**Calculated shear modulus and band gap of crystals of four elements**

For 9 crystals of four elements we calculated the shear modulus and band gap with PBE, using CP2K 2026.2, and collected the results in the table below.

| crystal | structure | shear modulus (GPa) | band gap (eV) |
|---|---|---|---|
| Al2GaAsP2 | Imm2 | 47 | 1.5 |
| ZrPbSeO2 | P4/mmm | 52 | 1.0 |
| HfNbPb2O6 | P4/mmm | 56 | 0.0 |
| Pb6TeSe3S2 | Cm | 15 | 0.3 |
| K2MgZnF6 | Fm-3m | 37 | 5.4 |
| Cs2SnPbCl6 | P4/mmm | 10 | 1.5 |
| CuAgGeTe3 | Cm | 16 | 0.0 |
| AlInSbP | R3m | 29 | 0.0 |
| Ti2AlCuO6 | R3 | 76 | 1.0 |

The highest shear modulus here is that of Ti2AlCuO6, 76 GPa, and the lowest is that of Cs2SnPbCl6, 10 GPa. In this table the band gap and the shear modulus show no clear relation.